The table lists transverse speed of sound, bulk modulus and minimum optical phonon frequency for 14 crystals that contain barium, calculated with SevenNet-0 in SevenNet 0.13.0.

| crystal | structure | transverse speed of sound (km/s) | bulk modulus (GPa) | min. optical phonon at Γ (cm⁻¹) |
|---|---|---|---|---|
| Ba2Na4SrCaBi4 | C2/m | 1.3 | 21.9 | 26.0 |
| Ba2SiN2Cl2 | C2/m | 1.7 | 26.8 | 51.2 |
| BaHfO2 | R3m | 1.7 | 78.8 | 49.2 |
| BaSrIrO4 | I4mm | 2.2 | 108.5 | 70.6 |
| BaSnSO2 | P4/mmm | 3.0 | 100.6 | -109.3 |
| BaHf2PbO6 | P4/mmm | 3.1 | 165.0 | -85.8 |
| Ba3Sc2HfO9 | P-3m1 | 3.2 | 122.5 | 80.2 |
| BaHf2SnO6 | P4/mmm | 3.2 | 169.4 | -154.3 |
| BaGe2PbO6 | P4/mmm | 3.3 | 147.4 | -49.3 |
| BaSnO3 | cubic perovskite | 3.4 | 135.1 | 115.5 |
| Ba4HfSn3O12 | Im-3m | 3.4 | 142.5 | 79.6 |
| Ba3ZrSn2O9 | P4/mmm | 3.6 | 142.3 | 69.7 |
| BaZrO3 | cubic perovskite | 3.8 | 151.6 | 83.1 |
| BaNaTi2O6 | P4/mmm | 4.0 | 155.9 | -187.0 |

In most cases, the bulk modulus increases as the transverse speed of sound does. One exception is Ba3ZrSn2O9 compared with BaHf2PbO6: its transverse speed of sound is higher (3.6 km/s against 3.1 km/s), but its bulk modulus is lower (142.3 GPa against 165.0 GPa). The transverse speed of sound is higher for BaSnO3 (3.4 km/s) than for BaHf2SnO6 (3.2 km/s), but the bulk modulus is lower for BaSnO3 (135.1 GPa) than for BaHf2SnO6 (169.4 GPa), so this pair is another exception. Negative frequencies in the table denote imaginary modes, so the structure is not stable in this form.